Table of minimum direct gap and surface energy for films with (11-20) faces that contain sulfur

The minimum direct gap and surface energy given here for 12 films with (11-20) faces that contain sulfur are results of PBEsol calculations carried out with Quantum ESPRESSO.

```
crystal,crystal structure,film,minimum direct gap (eV),surface energy (J/m²)
ZnSiCS(11-20),R3m,9.9 Å,1.203,0.895
Mg2ZnCdS4(11-20),R-3m,9.2 Å,0.832,0.825
LaYS3(11-20),P3m1,6.7 Å,2.179,0.771
MgZn2S3(11-20),R3m,7.7 Å,2.827,0.499
Zn2SeS(11-20),P3m1,7.8 Å,2.419,0.387
Zn3Cd2Se2S3(11-20),R3m,4.0 Å,2.448,0.329
Cd5Se2S3(11-20),R3m,4.2 Å,1.987,0.320
Zn2TeS(11-20),R3m,8.1 Å,1.863,0.263
CdHgS2(11-20),P3m1,4.1 Å,1.853,0.257
Zn3Te2S(11-20),P3m1,4.1 Å,2.570,0.239
Zn3Cd2Te2S3(11-20),R3m,8.2 Å,1.568,0.207
Pb2SeS(11-20),P3m1,7.6 Å,1.656,0.143
```

No clear relation between the minimum direct gap and the surface energy is seen in this table. Among the crystals listed, the minimum direct gap is largest for MgZn2S3(11-20) at 2.827 eV and smallest for Mg2ZnCdS4(11-20) at 0.832 eV.